The table below lists the shear modulus, Poisson's ratio and band gap of 8 crystals that contain indium, as calculated with PBE in ABINIT. The mean atomic mass is taken from the chemical formula and does not depend on the calculations.

```
crystal                shear modulus (GPa)  Poisson's ratio  band gap (eV)  mean atomic mass (u)
InN (rock salt)                      94.36            0.251           0.00                 64.41
InAs (zinc blende)                   25.43            0.277           0.00                 94.87
AlInHg (half-Heusler)                 4.03            0.453           0.00                114.13
AlInAu (half-Heusler)                23.23            0.365           0.00                112.92
GaInN2 (P-4m2)                       71.54            0.286           0.22                 53.14
InP (zinc blende)                    30.98            0.277           0.42                 72.90
YSc2InN4 (P2/m)                     115.56            0.228           0.82                 43.71
YScInN3 (P3m1)                       94.72            0.263           1.20                 48.45
```

Across the table, crystals with a higher Poisson's ratio mostly have a lower shear modulus, although the link is not strict. One exception is GaInN2 compared with InAs. Although the Poisson's ratio of GaInN2 is higher, at 0.286 against 0.277, its shear modulus of 71.54 GPa is higher than the 25.43 GPa of InAs.

Looking at the Poisson's ratio column, AlInHg stands at the top with 0.453, whereas YSc2InN4, at 0.228, has the lowest Poisson's ratio of the table. Averaged over the 4 crystals that contain nitrogen, the Poisson's ratio is 0.257. For the rest of the table the mean is 0.343.